Computed maximum gap near the Fermi level and outward shift of the neighbours for point defects in crystals that contain arsenic

Below are calculated values for 6 point defects in crystals that contain arsenic. The table gives the maximum gap near the Fermi level and outward shift of the neighbours, computed with r2SCAN in GPAW.

```
crystal   crystal structure                                                      defect  max. gap near the Fermi level (eV)  mean outward shift of neighbours (Å)
Al3AsP2                Imm2         Al vacancy (next to 2 As and 2 P), cell of 29 atoms                                1.43                                  -0.1
Al3As2P               I-4m2                                 P vacancy, cell of 29 atoms                                1.20                                  -0.2
B3AsP2                I-4m2          B vacancy (next to 2 As and 2 P), cell of 29 atoms                                0.59                                   0.0
Al5InAs6                 Cm                  As vacancy (site 2 of 6), cell of 23 atoms                                0.54                                  -0.1
Al4As3P                Pmm2  As-on-Al antisite (next to 2 As and 2 P), cell of 32 atoms                                0.51                                   0.1
GaB5As6                Pmm2           Ga-on-As antisite (site 3 of 4), cell of 24 atoms                                0.32                                   0.1
```

The maximum gap near the Fermi level is largest for the Al vacancy in Al3AsP2 (1.43 eV) and smallest for the Ga-on-As antisite in GaB5As6 (0.32 eV). In general, a larger maximum gap near the Fermi level goes with a smaller outward shift of the neighbours. An exception to the trend: the Al vacancy in Al3AsP2 has a larger maximum gap near the Fermi level than the P vacancy in Al3As2P (1.43 eV against 1.20 eV), but a larger outward shift of the neighbours (-0.1 Å against -0.2 Å).